For this part of the work we calculated the density of states near the Fermi level, work function and mean nearest-neighbour distance of 15 films with (001) faces that contain silicon, using PBEsol as implemented in Quantum ESPRESSO, and the results are collected in the table below.

| crystal | crystal structure | film | DOS within 0.2 eV of the Fermi level (states/eV per atom) | work function (eV) | mean nearest-neighbour distance (Å) |
|---|---|---|---|---|---|
| La3ZrSi4(001) | – | 12 Å, Zr at the surface | 1.02 | 3.9 | 2.74 |
| TiSi(001) | – | 10 Å, Si at the surface | 0.85 | 4.1 | 2.45 |
| Ru2Si(001) | Pnma | 11.1 Å | 0.84 | 4.7 | 2.41 |
| TiNiSi(001) | Pnma | 10.4 Å | 0.83 | 4.0 | 2.37 |
| Ti4AlSi3(001) | – | 10 Å, Al at the surface | 0.78 | 4.3 | 2.48 |
| Ta2MoSi6(001) | C222 | 13.1 Å | 0.60 | 4.0 | 2.54 |
| ScSi(001) | Cmcm | 10.9 Å | 0.55 | 3.8 | 2.56 |
| BaCaSi2(001) | – | 8 Å, Ba at the surface | 0.52 | 2.2 | 2.73 |
| HfTa2Si6(001) | C222 | 13.3 Å | 0.50 | 4.3 | 2.58 |
| CaYSi2(001) | – | 8 Å, Y at the surface | 0.48 | 3.3 | 2.73 |
| HfTiSi4(001) | P2/c | 12.1 Å | 0.48 | 4.7 | 2.52 |
| Ni2PtSi3(001) | – | 8 Å, Pt at the surface | 0.38 | 4.8 | 2.29 |
| TiSi2(001) | Cmcm | 8.9 Å | 0.35 | 4.5 | 2.46 |
| Ir3SiGe2(001) | – | 9 Å, Si at the surface | 0.34 | 4.8 | 2.41 |
| NbSi2(001) | I4/mmm | 16.4 Å | 0.32 | 4.3 | 2.59 |

On the whole, crystals with a larger mean nearest-neighbour distance tend to have a smaller work function, although the trend is not without exceptions. The comparison between HfTiSi4(001) and TiNiSi(001) runs the other way. Although the mean nearest-neighbour distance of HfTiSi4(001) is larger, at 2.52 Å against 2.37 Å, its work function is larger, at 4.7 eV against 4.0 eV. The comparison of NbSi2(001) with Ta2MoSi6(001) also runs against the trend, since NbSi2(001) reaches a larger mean nearest-neighbour distance (2.59 Å versus 2.54 Å) but its work function (4.3 eV) is larger than that of Ta2MoSi6(001) (4.0 eV). The largest mean nearest-neighbour distance in the table belongs to La3ZrSi4(001) (2.74 Å), and the smallest to Ni2PtSi3(001) (2.29 Å).